## Calculated bulk modulus, formation energy and Debye temperature for a set of crystals of space group Cm

The bulk modulus, formation energy and Debye temperature shown below for 11 crystals of space group Cm were calculated with PET-MAD-S 1.6, with every run done in UPET.

```
crystal          bulk modulus (GPa)  formation energy (eV/atom)  elastic Debye temperature (K)
MoAsP                           136                     -0.3907                         478.13
Cd2Cu4Si2Te3Se5                  51                     -0.2792                         203.25
HfSnC2                          147                      0.1258                         345.08
Nb3W3C5                         246                     -0.3086                         503.98
AlGa2In3Sb6                      45                     -0.2151                         220.44
AlIn2AsN2                       110                     -0.3498                         359.54
Ta3W3C5                         313                     -0.3172                         461.08
Al2In4As5N                       66                     -0.3927                         278.89
Sc2Sn2Te5                        36                     -0.8715                         212.24
Sr2Pb2Bi3Cl3                     27                     -1.2330                         117.29
Mg2ZnCd2Hg3Te8                   39                     -0.5663                         155.52
```

Of all the crystals in the table, Nb3W3C5 has the highest Debye temperature (503.98 K) and Sr2Pb2Bi3Cl3 has the lowest Debye temperature (117.29 K). Where the Debye temperature is higher, the bulk modulus is usually higher too. MoAsP goes against the trend when set beside HfSnC2. Its Debye temperature is higher, 478.13 K against 345.08 K, while its bulk modulus is lower, 136 GPa against 147 GPa. Averaged over the 3 crystals that contain carbon, the Debye temperature is 436.71 K. For the remaining crystals the mean is 253.16 K.